Calculated outward shift of the neighbours and gap between filled and empty levels for point defects in crystals that contain oxygen

We calculated the outward shift of the neighbours and gap between filled and empty levels of 11 point defects in crystals that contain oxygen with LDA, using VASP, and list them in the table.

| crystal | crystal structure | defect | mean outward shift of neighbours (Å) | gap between filled and empty levels (eV) |
|---|---|---|---|---|
| SiO2 | P3_121 | O vacancy, cell of 26 atoms | -0.31 | 5.412 |
| Sc2AlGaO6 | R3 | Al-on-Ga antisite, cell of 40 atoms | -0.05 | 4.354 |
| ZrHfO4 | P2_1/c | Zr-on-Hf antisite, cell of 36 atoms | 0.02 | 3.671 |
| Sr3Ca2O5 | C2/m | Ca-on-Sr antisite (site 2 of 2), cell of 30 atoms | -0.08 | 3.187 |
| ZnO | wurtzite | O vacancy, cell of 35 atoms | -0.22 | 1.793 |
| Ba2TiSnO6 | Fm-3m | O vacancy, cell of 29 atoms | 0.00 | 1.758 |
| CsKO | half-Heusler | K-on-Cs antisite, cell of 48 atoms | -0.18 | 1.738 |
| ScInCu2O4 | P-3m1 | In-on-Cu antisite, cell of 32 atoms | 0.16 | 0.501 |
| ZrPbBi2O6 | R3 | Bi vacancy (site 2 of 2), cell of 29 atoms | 0.36 | 0.000 |
| Na3ClO | Pm-3m | Na vacancy, cell of 34 atoms | 0.05 | 0.000 |
| YClO | P4/nmm | Y vacancy, cell of 23 atoms | 0.15 | 0.000 |

Crystals with a larger outward shift of the neighbours tend to have a smaller gap between filled and empty levels. The Zr-on-Hf antisite in ZrHfO4 and the K-on-Cs antisite in CsKO provide a counterexample. The outward shift of the neighbours of the Zr-on-Hf antisite in ZrHfO4 is larger (0.02 Å against -0.18 Å), but the gap between filled and empty levels of the Zr-on-Hf antisite in ZrHfO4 is larger (3.671 eV against 1.738 eV).

The Al-on-Ga antisite in Sc2AlGaO6 and the O vacancy in ZnO also go against the tendency. With -0.05 Å for the Al-on-Ga antisite in Sc2AlGaO6 and -0.22 Å for the O vacancy in ZnO, the Al-on-Ga antisite in Sc2AlGaO6 has the larger outward shift of the neighbours, and yet its gap between filled and empty levels of 4.354 eV is larger than that of the O vacancy in ZnO at 1.793 eV. At 0.36 Å, the outward shift of the neighbours of the Bi vacancy in ZrPbBi2O6 is the largest in the table. At the other end stands the O vacancy in SiO2, whose outward shift of the neighbours of -0.31 Å is the smallest.